Calculated maximum gap near the Fermi level, substitution energy and maximum atomic spin moment for bismuth-doped crystals

The table lists maximum gap near the Fermi level, substitution energy and maximum atomic spin moment for 8 bismuth-doped crystals, calculated with r2SCAN+D3(BJ)-ATM in the unnamed code.

\begin{tabular}{lrrrrr}
\hline
crystal & crystal structure & defect & max. gap near the Fermi level (eV) & substitution energy (eV) & max. spin moment of an atom (μB) \\
\hline
HfO2 & P4\_2/nmc & Bi-doped, cell of 48 atoms & 3.59 & 8.90 & 0.16 \\
ZrO2 & P2\_1/c & Bi-doped, cell of 48 atoms & 2.65 & 8.87 & 0.16 \\
ZrSiO4 & I4\_1/amd & Bi-doped, cell of 48 atoms & 2.62 & 9.61 & 0.17 \\
ZrGeO4 & P4/nbm & Bi-doped, cell of 24 atoms & 2.28 & 3.93 & 0.14 \\
Mg2GeO4 & spinel & Bi-doped, cell of 56 atoms & 2.00 & 3.55 & 0.18 \\
Ge2SnO6 & C2 & Bi-doped, cell of 36 atoms & 1.62 & 2.59 & 0.20 \\
TiO2 & I4\_1/amd & Bi-doped, cell of 30 atoms & 1.45 & 8.29 & 0.15 \\
MgGeP2 & I-42d & Bi-doped, cell of 40 atoms & 0.54 & 3.42 & 0.17 \\
\hline
\end{tabular}

The substitution energy and the maximum gap near the Fermi level tend to increase together across the table. Bi-doped TiO2 and Bi-doped Mg2GeO4 go against this: Bi-doped TiO2 has the higher substitution energy (8.29 eV against 3.55 eV), yet its maximum gap near the Fermi level is smaller, 1.45 eV against 2.00 eV. Averaged over the 4 crystals that contain germanium, the maximum gap near the Fermi level is 1.61 eV. The remaining entries average 2.58 eV.

All defects are taken as neutral, and the energies refer to atoms exchanged with the pure elements.